Calculated band gaps for crystals that contain nitrogen

Below are band gaps of 8 crystals that contain nitrogen. They come from PW91 calculations run in FLEUR MaX-R8.1. These calculations start from structures already relaxed with PBE. The formula of each crystal fixes its mean atomic mass. The calculations play no part in it.

| crystal | band gap (eV) | mean atomic mass (u) |
|---|---|---|
| Li4HN (I4_1/a) | 2.013 | 7.1 |
| Al3Ga3In2N8 (P-4) | 1.637 | 39.5 |
| InAlN2 (P3m1) | 0.911 | 42.5 |
| YAlInN3 (I4mm) | 0.872 | 45.5 |
| CdIr3N (Pm-3m) | 0.000 | 140.6 |
| Sc2TaSbN4 (P-6m2) | 0.000 | 56.1 |
| MoN (WC type) | 0.000 | 55.0 |
| HfN (rock salt) | 0.000 | 96.2 |

The mean band gap is 1.140 eV among the 3 crystals that contain indium. It is 0.403 eV among the others. Sorting by the band gap roughly sorts the crystals by the mean atomic mass in reverse.